# Calculated density of states near the Fermi level, distance to the site's neighbours and substitution energy for point defects in crystals that contain titanium

The density of states near the Fermi level, distance to the site's neighbours and substitution energy shown for these 11 point defects in crystals that contain titanium come from LDA calculations run in VASP 6.6.1.

| crystal | crystal structure | defect | DOS within 0.4 eV of the Fermi level (states/eV per atom) | mean distance to neighbours (Å) | substitution energy (eV) |
|---|---|---|---|---|---|
| HfTiN2 | P4/mmm | Sn-doped, cell of 32 atoms | 0.4 | 2.195 | 6.34 |
| TiTaNbC3 | P3m1 | Sn-doped, cell of 24 atoms | 0.3 | 2.245 | 5.92 |
| TiNbCo4 | F-43m | Ni-doped, cell of 24 atoms | 1.4 | 2.321 | 0.05 |
| ZrHfTiN3 | P3m1 | Pb-doped, cell of 24 atoms | 0.3 | 2.397 | 7.88 |
| Ti3V2Si3 | P6_3/mcm | Mn-doped, cell of 32 atoms | 0.7 | 2.451 | 0.23 |
| TiTaCo6 | P4/mmm | Hf-doped, cell of 32 atoms | 1.2 | 2.540 | 0.12 |
| TiSi2 | Cmcm | W-doped, cell of 30 atoms | 0.3 | 2.645 | 1.89 |
| TiMoSi2 | Pmm2 | Ge-doped, cell of 32 atoms | 0.5 | 2.756 | 0.25 |
| TiAl2 | I4_1/amd | Si-doped, cell of 24 atoms | 0.5 | 2.779 | -0.14 |
| Ti3Hg | Cu3Au type | Ga-doped, cell of 32 atoms | 1.3 | 2.783 | -1.03 |
| Ti4AlGeC2 | P-6m2 | Si-doped, cell of 32 atoms | 0.4 | 2.855 | 0.12 |

In most cases, a crystal with a higher density of states near the Fermi level has a lower substitution energy. One exception is Hf-doped TiTaCo6. It has a higher density of states near the Fermi level than Si-doped TiAl2, 1.2 states/eV per atom against 0.5 states/eV per atom, but a higher substitution energy, 0.12 eV against -0.14 eV. A further exception: Sn-doped HfTiN2 has a higher density of states near the Fermi level than W-doped TiSi2 (0.4 states/eV per atom against 0.3 states/eV per atom), while the substitution energy of Sn-doped HfTiN2 (6.34 eV) is higher than that of W-doped TiSi2 (1.89 eV). Each defect is neutral, and its energy is for atoms exchanged with the pure elements.